## Calculated gap between filled and empty levels, change in volume per atom and distance to the site's neighbours of point defects in crystals that contain niobium

The table below lists the calculated gap between filled and empty levels, change in volume per atom and distance to the site's neighbours of 11 point defects in crystals that contain niobium. All values were obtained with r2SCAN+rVV10 in the unnamed plane-wave code.

```
crystal    crystal structure                      defect  gap between filled and empty levels (eV)  change in volume (%)  mean distance to neighbours (Å)
KNbO3                   Amm2                     16.7% S                                     1.153                13.819                             2.43
LiNbO2              P6_3/mmc  As-doped, cell of 32 atoms                                     0.000                 8.386                             2.41
LiNbO3                   R-3   K-doped, cell of 40 atoms                                     4.383                 5.278                             2.46
Sr2NbAlO6              Fm-3m   S-doped, cell of 40 atoms                                     2.915                 3.757                             2.23
NbAlO4                  Pbcn  Hg-doped, cell of 48 atoms                                     0.000                 2.890                             2.18
ScNbO4                  P2/c  Sn-doped, cell of 48 atoms                                     0.000                 0.636                             2.06
NbGaO4                  C2/m                    16.7% Zn                                     0.403                 0.597                             2.04
LaNbO4                I4_1/a  Ge-doped, cell of 48 atoms                                     0.000                −0.451                             1.78
Nb2O5                   C2/c  Cu-doped, cell of 42 atoms                                     0.609                −0.509                             1.97
NbGa2SbO8                 Cm  Si-doped, cell of 48 atoms                                     0.000                −0.567                             1.82
NbInO4                  P2/c  Ge-doped, cell of 24 atoms                                     0.000                −2.859                             2.01
```

The distance to the site's neighbours ranges from 1.78 Å for Ge-doped LaNbO4 up to 2.46 Å for K-doped LiNbO3. In general, the distance to the site's neighbours is larger where the change in volume per atom is larger, although the trend is not strict. The trend does not hold for Ge-doped LaNbO4 and Ge-doped NbInO4. Although the change in volume per atom of Ge-doped LaNbO4, −0.451 %, is larger than that of Ge-doped NbInO4, −2.859 %, its distance to the site's neighbours is smaller, at 1.78 Å against 2.01 Å.